# Work function and density of states near the Fermi level across films with (10-10) faces

Here we have 18 films with (10-10) faces, and for each one the table lists the work function and density of states near the Fermi level, which we calculated with PBEsol in SIESTA. Before these calculations, the crystal structures had already been relaxed with r2SCAN.

```
crystal          crystal structure    film  work function (eV)  DOS within 0.2 eV of the Fermi level (states/eV per atom)
LaInPt(10-10)                P-62m   6.6 Å               2.299                                                      0.760
ZrO(10-10)                   P-62m  12.1 Å               2.898                                                      0.512
YGaPt(10-10)                 P-62m  12.6 Å               2.974                                                      0.687
ZrAlNi(10-10)                P-62m   5.9 Å               3.202                                                      0.888
Mg2Pb(10-10)             CdI2 type  11.7 Å               3.347                                                      0.362
ZrHfSn(10-10)                P-62m  13.3 Å               3.453                                                      0.892
HfAlNi(10-10)                P-62m  17.7 Å               3.555                                                      0.530
HfAl2(10-10)              P6_3/mmc  13.5 Å               3.636                                                      0.438
Nb2Al3Ni(10-10)           P6_3/mmc   8.9 Å               3.848                                                      0.657
TiGaNi(10-10)                P-62m  17.4 Å               3.945                                                      0.715
Ti3Sn(10-10)              P6_3/mmc  10.1 Å               4.004                                                      1.477
TiMoN2(10-10)                P-3m1   9.8 Å               4.030                                                      0.439
Zn2Ag(10-10)              P6_3/mmc   8.8 Å               4.076                                                      0.365
TaN(10-10)                   P-62m  16.5 Å               4.119                                                      0.243
TaW6(10-10)                    R-3   3.4 Å               4.292                                                      1.188
PtTe(10-10)              NiAs type  11.0 Å               4.641                                                      0.524
Pd2As(10-10)                 P-62m  17.3 Å               4.823                                                      0.467
PtAs(10-10)              NiAs type   6.7 Å               4.934                                                      0.628
```

The density of states near the Fermi level spans from 0.243 states/eV per atom for TaN(10-10) up to 1.477 states/eV per atom for Ti3Sn(10-10). Knowing the density of states near the Fermi level of a crystal in this table doesn't really tell you much about its work function.